**Computed volume per atom and minimum direct gap across crystals of three elements**

For 11 crystals of three elements, the volume per atom and minimum direct gap were calculated in Quantum ESPRESSO at the PBEsol+D3(BJ) level and are listed below. No calculation is behind the mean atomic mass. It is fixed by the formula.

```
crystal          structure  mean atomic mass (u)  volume per atom (Å³)  minimum direct gap (eV)
B3As2P                Imm2                    36                12.629                      1.7
ZnCdSe2              P-4m2                    84                24.277                      0.8
BaLiH3    cubic perovskite                    29                11.670                      2.5
Zn4Te3Se              Pmm2                    90                25.560                      1.1
Al4As3P               Pmm2                    45                21.675                      1.2
KSbF6             P4_2/mcm                    34                16.302                      5.0
SiC2N4               Pn-3m                    15                21.109                      4.2
LaAlO3                R-3c                    43                10.603                      3.9
AlInP2                P3m1                    51                22.170                      1.7
GaAlN2               P-4m2                    31                10.752                      2.9
K3ClO                Pm-3m                    34                25.116                      1.1
```

At the top of the volume per atom range sits Zn4Te3Se with 25.560 Å³. At the bottom is LaAlO3 with 10.603 Å³. Where volume per atom is larger, minimum direct gap is usually smaller. Against the tendency, KSbF6 shows a larger volume per atom than GaAlN2 (16.302 Å³ vs. 10.752 Å³), while its minimum direct gap is larger (5.0 eV vs. 2.9 eV). Likewise, SiC2N4 shows a larger volume per atom than BaLiH3 (21.109 Å³ vs. 11.670 Å³), while its minimum direct gap is larger (4.2 eV vs. 2.5 eV).